**Distance to the site's neighbours and change in volume per atom in point defects in crystals that contain arsenic, calculated values**

The table lists 6 point defects in crystals that contain arsenic. For each crystal it gives the distance to the site's neighbours and change in volume per atom. All values were calculated with PET-OMat-S in UPET 0.3.1.

| crystal | crystal structure | defect | mean distance to neighbours (Å) | change in volume (%) |
|---|---|---|---|---|
| GaAlAs2 | R3m | 25% Sn | 2.7371 | 4.2 |
| FeNiAs4 | R-3m | Al-doped, cell of 24 atoms | 2.6623 | 3.9 |
| Al2Ga2AsP3 | Pm | 25% Pb, +3.6% biaxial strain in the (100) plane | 2.6669 | 2.2 |
| CdSnAs2 | P-4m2 | Bi-doped, cell of 32 atoms | 2.9188 | 2.0 |
| Ba2MgAs2 | Cmc2_1 | Rb-doped, cell of 30 atoms | 3.4449 | 0.2 |
| Zn2Sn2Sb3As | C2 | Si-doped, cell of 32 atoms | 2.6021 | -1.9 |

Of all crystals here, Rb-doped Ba2MgAs2 has the largest distance to the site's neighbours. Its value is 3.4449 Å. The smallest distance to the site's neighbours is that of Si-doped Zn2Sn2Sb3As, at 2.6021 Å. The change in volume per atom and the distance to the site's neighbours seem unrelated in this set.